## Crystals of space group Pmmm: volume per atom and formation energy

This table contains 9 crystals of space group Pmmm and their volume per atom and formation energy, each calculated with SevenNet-0 in SevenNet. It is not clear from such calculations that all of these crystals can be made, and some of them are purely hypothetical.

\begin{tabular}{lrr}
\hline
crystal & volume per atom (Å³) & formation energy (eV/atom) \\
\hline
SiGeO4 & 8.866 & -2.1034 \\
HfTiSi2O8 & 9.966 & -2.7975 \\
Fe2Ni5Pd & 11.615 & 0.0044 \\
ZrHf2SiO8 & 11.768 & -3.1063 \\
TaNbO4 & 12.120 & -2.5493 \\
CoNi3Si8 & 13.252 & -0.4084 \\
HfSn3F10 & 13.879 & -2.6632 \\
BaSrZrRuO6 & 14.056 & -2.5029 \\
Sn3Pb3Te5S & 32.931 & -0.3695 \\
\hline
\end{tabular}

The volume per atom varies without clear dependence on the formation energy in this table. The mean formation energy is -2.6119 eV/atom among the 5 crystals that contain oxygen and -0.8592 eV/atom among the others.